Calculated band gaps of crystals that contain antimony

For 10 crystals that contain antimony, the band gaps were calculated with LAK using VASP and are given below. Before these calculations, all structures had been relaxed with r2SCAN. The mean atomic mass is derived from the composition and does not depend on the calculations.

| crystal | structure | band gap (eV) | mean atomic mass (u) |
|---|---|---|---|
| AlBSbN | Cm | 0.00 | 43 |
| TiSbO3 | R3m | 0.44 | 44 |
| Al2GaSbAs2 | I-4m2 | 1.60 | 66 |
| Al5GaSb3As3 | P3m1 | 0.56 | 66 |
| Li4AgAuSb2 | P-4m2 | 0.00 | 72 |
| AlInSbAs | Pmn2_1 | 0.74 | 85 |
| Sb2TeS2 | I4/mmm | 0.00 | 87 |
| Al2Ga3InSb6 | Cm | 0.59 | 92 |
| AgSbTe2 | P4/mmm | 0.00 | 121 |
| Sr4Bi3Sb4P | I4mm | 0.00 | 125 |

A plot of the mean atomic mass against the band gap would show no clear trend for this set.